# A table of crystals that contain iron with their degree of spin polarisation near the Fermi level, maximum atomic spin moment and volume per atom

For 7 crystals that contain iron, the table gives the degree of spin polarisation near the Fermi level, maximum atomic spin moment and volume per atom. These are calculated values, obtained with OFR2 in VASP 6.6.1.

```
crystal               degree of spin polarisation (%)  max. spin moment of an atom (μB)  volume per atom (Å³)
Fe2Ni2Pd5Si (P4/mmm)                            66.47                               3.0                13.123
Fe3Pt (Cu3Au type)                              64.41                               2.8                12.609
FeNi (P4/mmm)                                   42.80                               2.6                10.826
InFe (P6/mmm)                                   34.50                               2.2                17.736
FeSb (P6/mmm)                                   34.43                               2.3                17.985
FeSn (P6/mmm)                                   12.93                               2.1                17.468
Fe3Sn (Cu3Au type)                               9.17                               2.4                13.355
```

- The volume per atom is largest for FeSb, at 17.985 Å³, and smallest for FeNi, at 10.826 Å³.
- As a rule of thumb, a larger maximum atomic spin moment goes with a smaller volume per atom in this table, with some exceptions.
- One exception: Fe2Ni2Pd5Si has a larger maximum atomic spin moment than FeNi (3.0 μB against 2.6 μB), while its volume per atom is larger (13.123 Å³ against 10.826 Å³).
- Likewise, FeSb has a larger maximum atomic spin moment than FeSn (2.3 μB and 2.1 μB), while its volume per atom is larger: 17.985 Å³ for FeSb and 17.468 Å³ for FeSn.